**Results for films with (11-20) faces: ionisation energy and band gap**

I have now computed ionisation energy and band gap for 17 films with (11-20) faces with r2SCAN, running VASP 6.6.1, and the results are collected in the following table.

```
crystal           crystal structure              film  ionisation energy (eV)  band gap (eV)
ScInN2(11-20)                  R-3m             8.2 Å                    4.03            0.3
ScInCu2O4(11-20)              P-3m1             4.9 Å                    4.33            0.7
AlTlAsP(11-20)                 P3m1             6.2 Å                    5.40            0.7
InAlN2(11-20)                   R3m             5.0 Å                    5.01            0.8
Si(11-20)                       R-3  11.7 Å, H-capped                    4.64            0.8
ZnIn4P4S(11-20)                 R3m             6.2 Å                    5.46            1.0
NaBiO3(11-20)                   R-3            11.2 Å                    7.22            1.3
Ga2AsP(11-20)                   R3m             7.8 Å                    5.40            1.4
ZnHgTeSe(11-20)                P3m1             6.4 Å                    5.62            1.8
NaYbS2(11-20)                  R-3m             5.8 Å                    4.80            2.2
Ge(11-20)                  P6_3/mmc   6.0 Å, H-capped                    5.08            2.2
MgCdSe2(11-20)                  R3m             4.3 Å                    6.38            2.9
KInS2(11-20)                   R-3m             7.9 Å                    5.46            3.0
Al2PN(11-20)                    R3m             3.5 Å                    6.11            3.1
KIO3(11-20)                     R3m             9.2 Å                    6.32            3.6
KSrCO3F(11-20)                P-6m2             7.8 Å                    5.67            4.2
NaCNO(11-20)                    R3m             6.9 Å                    6.51            5.2
```

- NaBiO3(11-20) comes out with the highest ionisation energy in the table, 7.22 eV, while the lowest ionisation energy, 4.03 eV, belongs to ScInN2(11-20).
- On the whole, a higher ionisation energy is mostly found in the crystals whose band gap is larger.
- I note an exception in KInS2(11-20) compared with NaBiO3(11-20): its band gap is larger (3.0 eV versus 1.3 eV), while its ionisation energy is lower (5.46 eV versus 7.22 eV).
- Among the crystals that contain indium, 5 in all, the ionisation energy averages 4.86 eV, against 5.76 eV for the others.